### Ionisation energy and effective hole mass across sheets that contain selenium

The table lists ionisation energy and effective hole mass for 8 sheets that contain selenium. All values were calculated with LDA in CP2K. The crystal structures were relaxed beforehand with PBE+D3(BJ).

```
crystal            form  ionisation energy (eV)  hole mass (mₑ)
In2SeS         2 layers                    6.12            2.37
ZnCd3Se4       2 layers                    5.96            0.53
Mo2SeS3        2 layers                    5.70            1.11
BiSbTe2Se  single layer                    5.34            0.26
Sb2Se3     single layer                    5.31            0.58
GaSe           4 layers                    5.30            1.73
As2Se3     single layer                    5.12            0.43
MoSe2          3 layers                    5.05            0.85
```

Knowing the ionisation energy of a crystal here does not help to guess its effective hole mass.